The shear modulus and density shown here for 10 crystals that contain platinum were not measured but calculated, with PBEsol as implemented in SIESTA.

```json
[
  {"crystal": "PtAs2", "structure": "Pa-3", "shear modulus (GPa)": 83, "density (g/cm³)": 10.485},
  {"crystal": "AuPt", "structure": "CsCl type", "shear modulus (GPa)": 42, "density (g/cm³)": 20.204},
  {"crystal": "YPtSb", "structure": "half-Heusler", "shear modulus (GPa)": 54, "density (g/cm³)": 9.661},
  {"crystal": "GaPt3", "structure": "Cu3Au type", "shear modulus (GPa)": 95, "density (g/cm³)": 18.396},
  {"crystal": "ScPt3", "structure": "Cu3Au type", "shear modulus (GPa)": 108, "density (g/cm³)": 16.987},
  {"crystal": "LiCuPt", "structure": "Imma", "shear modulus (GPa)": 59, "density (g/cm³)": 10.036},
  {"crystal": "InPt3", "structure": "Cu3Au type", "shear modulus (GPa)": 77, "density (g/cm³)": 18.154},
  {"crystal": "Al4Ni3Pt", "structure": "R3", "shear modulus (GPa)": 85, "density (g/cm³)": 7.803},
  {"crystal": "NiCu6Pt", "structure": "P4/mmm", "shear modulus (GPa)": 65, "density (g/cm³)": 11.327},
  {"crystal": "AuPt", "structure": "R-3m", "shear modulus (GPa)": 51, "density (g/cm³)": 20.272}
]
```

The shear modulus did not follow the density in any recognizable way among these crystals. The shear modulus was highest for ScPt3, at 108 GPa, and lowest for AuPt (CsCl type), at 42 GPa.